## Table of volume per atom and effective electron mass for crystals that contain tantalum

For 9 crystals that contain tantalum, the volume per atom and effective electron mass were calculated with r2SCAN using VASP, and the results are collected below. Unlike the other columns, the mean atomic mass is not computed but simply read off from the formula.

```
crystal                volume per atom (Å³)  electron mass (mₑ)  mean atomic mass (u)
LaScTa2O8 (I-4)                        12.5               3.083                    56
Sc6TaNbO14 (C2)                        11.7               1.795                    35
LiTaO2 (P6_3/mmc)                       9.5               1.629                    55
NaLiTa2O6 (R3)                         11.3               0.970                    49
TaAsO5 (C2/c)                          13.6               0.868                    48
NaTaO3 (Amm2)                          12.3               0.439                    50
Ta2Fe2BiSb (P-4m2)                     17.8               0.375                   134
TaGaPt (half-Heusler)                  18.2               0.219                   149
TaRuBi (half-Heusler)                  20.6               0.204                   164
```

The effective electron mass mostly falls as the volume per atom rises. LaScTa2O8 does not fit this tendency. Its volume per atom is larger than that of NaLiTa2O6 (12.5 Å³ against 11.3 Å³), yet its effective electron mass is larger (3.083 mₑ against 0.970 mₑ). Of all the crystals listed, TaRuBi comes out with the largest volume per atom (20.6 Å³), while LiTaO2 has the smallest (9.5 Å³).